Worked example with films that contain magnesium: ionisation energy, electron affinity and minimum direct gap

In this example, VASP 6.6.1 and r2SCAN were used to calculate the ionisation energy, electron affinity and minimum direct gap for 11 films that contain magnesium, and the results are collected in the table below. Before these calculations, the crystal structures had been relaxed with PBE.

```
crystal,crystal structure,film,ionisation energy (eV),electron affinity (eV),minimum direct gap (eV)
MgBe3O4(010),Cm,7.1 Å,6.10,1.50,4.605
BaMgC2O6(11-20),R-3m,7.6 Å,6.73,2.36,4.402
MgBeO2(11-20),P3m1,9.1 Å,5.63,1.50,4.141
MgSiN2(110),I-42d,6.5 Å,5.43,2.66,3.076
MgTe(10-10),wurtzite,8.0 Å,6.12,3.08,3.038
Mg3Zn2O5(110),I4/mmm,8.6 Å,5.23,2.59,2.976
MgGeO3(100),C2/m,11.6 Å,7.14,4.89,2.264
MgTiN2(001),Pnma,7.1 Å,4.53,2.64,1.992
MgHfN2(110),I-42d,8.6 Å,4.07,2.43,1.674
Mg5Zn2O7(110),–,"10 Å, Zn at the surface",5.84,4.26,1.645
Mg2Pb(111),antifluorite,4.0 Å,3.63,3.29,0.357
```

The largest minimum direct gap belongs to MgBe3O4(010), at 4.605 eV. At the other end sits Mg2Pb(111), whose minimum direct gap of 0.357 eV is the smallest in the table. One trend stands out: when the electron affinity is larger, the minimum direct gap is in most cases smaller. Not every pair follows it. Compare MgTe(10-10) and MgHfN2(110): the electron affinity of MgTe(10-10) is 3.08 eV, that of MgHfN2(110) is 2.43 eV, but for the minimum direct gap we find 3.038 eV for MgTe(10-10) and 1.674 eV for MgHfN2(110), so the minimum direct gap of MgTe(10-10) is larger.